### Table of crystals with the zinc-blende structure with static permittivity, lattice parameter a and longitudinal speed of sound

The following table holds static permittivity, lattice parameter a and longitudinal speed of sound of 15 crystals with the zinc-blende structure, as computed with LDA in Quantum ESPRESSO.

```
crystal  static relative permittivity   a (Å)  longitudinal speed of sound (km/s)
MgSe                             7.17  5.8720                                4.61
AlSb                            13.19  6.1062                                4.73
BeTe                             8.50  5.5576                                4.82
ZnS                              8.78  5.2942                                5.60
AlAs                            11.50  5.6359                                5.88
BeSe                             7.66  5.0849                                5.99
BSb                             11.65  5.1891                                6.06
GaP                             12.51  5.3868                                6.21
SiGe                            14.90  5.4959                                6.41
GaN                             10.08  4.4586                                7.47
BAs                              9.78  4.7474                                7.80
AlP                             10.50  5.4265                                7.99
AlN                              8.23  4.3332                               10.66
BP                               9.35  4.4931                               11.43
BN                               6.73  3.5811                               16.18
```

The longitudinal speed of sound is highest for BN (16.18 km/s) and lowest for MgSe (4.61 km/s). The longitudinal speed of sound and the lattice parameter a tend to move in opposite directions: a higher longitudinal speed of sound usually comes with a smaller lattice parameter a. Not every pair follows the pattern. For AlP and BeSe, the longitudinal speeds of sound are 7.99 km/s and 5.99 km/s, so AlP has the higher longitudinal speed of sound, yet the lattice parameters a are 5.4265 Å and 5.0849 Å, and the lattice parameter a of AlP is the larger one. The comparison of SiGe with ZnS yields a further exception. Here SiGe shows the higher longitudinal speed of sound, 6.41 km/s against 5.60 km/s for ZnS, and still its lattice parameter a is larger, namely 5.4959 Å rather than 5.2942 Å. Among these crystals, 3 contain nitrogen. Their longitudinal speed of sound averages 11.44 km/s, while the rest average 6.46 km/s. Down one group of the periodic table the longitudinal speed of sound decreases step by step: AlN 10.66 km/s, AlP 7.99 km/s, AlAs 5.88 km/s, AlSb 4.73 km/s.